For 11 point defects in crystals that contain nickel, we collect here the maximum shift of a host atom and defect formation energy as obtained from MACE-MPA-0 calculations carried out in MACE 0.3.16.

```json
[
  {"crystal": "MnNi3", "crystal structure": "Cu3Au type", "defect": "Ni-on-Mn antisite, cell of 32 atoms", "max. shift of a host atom (Å)": 0.03, "defect formation energy (eV)": 0.23},
  {"crystal": "NiPtTe2", "crystal structure": "P-3m1", "defect": "Te-on-Pt antisite, cell of 36 atoms", "max. shift of a host atom (Å)": 0.18, "defect formation energy (eV)": 2.25},
  {"crystal": "Ni3Sn2S2", "crystal structure": "R-3m", "defect": "Sn-on-S antisite, cell of 28 atoms", "max. shift of a host atom (Å)": 0.27, "defect formation energy (eV)": 1.58},
  {"crystal": "NiPd", "crystal structure": "C2/m", "defect": "Pd-on-Ni antisite (next to 7 Ni and 5 Pd), cell of 24 atoms", "max. shift of a host atom (Å)": 0.09, "defect formation energy (eV)": 0.00},
  {"crystal": "Hf2Ni2Si3", "crystal structure": "Cmcm", "defect": "Ni interstitial, cell of 29 atoms", "max. shift of a host atom (Å)": 0.37, "defect formation energy (eV)": 1.80},
  {"crystal": "CoNi3", "crystal structure": "Cu3Au type", "defect": "H interstitial, cell of 33 atoms", "max. shift of a host atom (Å)": 0.03, "defect formation energy (eV)": 0.05},
  {"crystal": "Ni4CuAuSn2", "crystal structure": "R-3m", "defect": "Cu-on-Au antisite, cell of 32 atoms", "max. shift of a host atom (Å)": 0.10, "defect formation energy (eV)": -0.05},
  {"crystal": "YNi2Ge2", "crystal structure": "I4/mmm", "defect": "H interstitial, cell of 26 atoms", "max. shift of a host atom (Å)": 0.16, "defect formation energy (eV)": 0.17},
  {"crystal": "Al3NiCuPt", "crystal structure": "P4mm", "defect": "Al-on-Ni antisite, cell of 24 atoms", "max. shift of a host atom (Å)": 0.35, "defect formation energy (eV)": 2.15},
  {"crystal": "NiAu", "crystal structure": "R-3m", "defect": "Ni-on-Au antisite, cell of 32 atoms", "max. shift of a host atom (Å)": 0.13, "defect formation energy (eV)": -0.41},
  {"crystal": "Ni3W2Si", "crystal structure": "P6_3/mmc", "defect": "Ni vacancy, cell of 35 atoms", "max. shift of a host atom (Å)": 0.15, "defect formation energy (eV)": 1.41}
]
```

The highest defect formation energy in the table belongs to the Te-on-Pt antisite in NiPtTe2 (2.25 eV), and the lowest to the Ni-on-Au antisite in NiAu (-0.41 eV). A higher defect formation energy generally goes along with a larger maximum shift of a host atom in this set. Among the departures from this tendency is the Ni-on-Mn antisite in MnNi3. Its defect formation energy of 0.23 eV exceeds the -0.41 eV of the Ni-on-Au antisite in NiAu, whereas its maximum shift of a host atom (0.03 Å) is smaller than the 0.13 Å found for the Ni-on-Au antisite in NiAu. The comparison of the Te-on-Pt antisite in NiPtTe2 with the Ni interstitial in Hf2Ni2Si3 gives a further case of this kind. With a defect formation energy of 2.25 eV, the Te-on-Pt antisite in NiPtTe2 lies above the Ni interstitial in Hf2Ni2Si3 at 1.80 eV, and still its maximum shift of a host atom (0.18 Å) is smaller than that of the Ni interstitial in Hf2Ni2Si3 (0.37 Å). Each defect is treated as neutral, and its energy is defined relative to the pure elements, with which atoms are exchanged.